The table below lists the band gap and volume per atom of 14 crystals that contain lead, calculated with r2SCAN+rVV10 in VASP 6.6.1.

| crystal | structure | band gap (eV) | volume per atom (Å³) |
|---|---|---|---|
| PbBr2 | P3m1 | 2.869 | 35.219 |
| Pb2SeS | P4mm | 0.478 | 27.756 |
| Ge3PbTe4 | Pm | 0.283 | 29.310 |
| BaSn2PbO6 | P4/mmm | 2.008 | 13.664 |
| SnPbF4 | C222_1 | 3.446 | 16.940 |
| ZnPb3O4 | P4mm | 1.825 | 17.910 |
| Ge2Pb3C | I-4m2 | 0.000 | 27.128 |
| SnPb5O8 | P-1 | 2.828 | 17.698 |
| SnPbO2 | Pma2 | 1.783 | 18.342 |
| Si4Ge4Pb3C3 | R3m | 0.000 | 19.075 |
| MgAl2PbO6 | P4/mmm | 0.000 | 10.083 |
| CsPbCl3 | R3m | 2.333 | 35.680 |
| PdPb2 | I4/mcm | 0.000 | 23.136 |
| SnPb | CsCl type | 0.000 | 28.549 |

The volume per atom ranges from 10.083 Å³ for MgAl2PbO6 to 35.680 Å³ for CsPbCl3. Within this set, knowing the band gap of a crystal says little about its volume per atom.

PbBr2 and SnPb5O8 have almost the same band gap (2.869 eV and 2.828 eV) but clearly different values of volume per atom (35.219 Å³ and 17.698 Å³). Averaged over the 5 crystals that contain oxygen, the volume per atom is 15.539 Å³. The remaining crystals average 26.977 Å³.